Point defects in crystals that contain tin compared by maximum gap near the Fermi level and distance to the site's neighbours

For 11 point defects in crystals that contain tin, the maximum gap near the Fermi level and distance to the site's neighbours were calculated with HSE06, using the unnamed plane-wave code. The results are collected in the table that follows.

| crystal | crystal structure | defect | max. gap near the Fermi level (eV) | mean distance to neighbours (Å) |
|---|---|---|---|---|
| Zn2Sn2Sb3As | C2 | Bi-doped, cell of 32 atoms | 0.3 | 2.8197 |
| Ga4SnSb2Te | I-42m | P-doped, cell of 32 atoms | 0.7 | 2.4281 |
| SrSnO3 | Imma | 4.17% S | 3.0 | 2.3663 |
| Ag2HgSnSe2S2 | C2 | 12.5% Au | 0.9 | 2.7341 |
| Sn2Pb4Te5Se | P3m1 | Ge-doped, cell of 36 atoms | 0.9 | 3.1379 |
| SnO2 | P4_2/mnm | Ru-doped, cell of 24 atoms | 2.4 | 1.9974 |
| Ca3SnO | Pm-3m | Si-doped, cell of 40 atoms | 0.4 | 3.3681 |
| Cu2ZnSnS4 | I-4 | Pb-doped, cell of 32 atoms | 1.1 | 2.7554 |
| Sn3TeSe8 | – | P-doped, sheet, cell of 36 atoms | 0.9 | 2.5673 |
| SnS2 | Fd-3m | Se-doped, cell of 24 atoms | 1.7 | 2.5217 |
| ZnAg2SnS4 | I-42m | Se-doped, cell of 32 atoms | 1.3 | 2.5856 |

The table points to an inverse tendency: the maximum gap near the Fermi level mostly declines as the distance to the site's neighbours grows. One departure from the rule concerns Pb-doped Cu2ZnSnS4 and P-doped Ga4SnSb2Te. Although Pb-doped Cu2ZnSnS4 has the larger distance to the site's neighbours (2.7554 Å, compared with 2.4281 Å), its maximum gap near the Fermi level of 1.1 eV is larger than the 0.7 eV of P-doped Ga4SnSb2Te.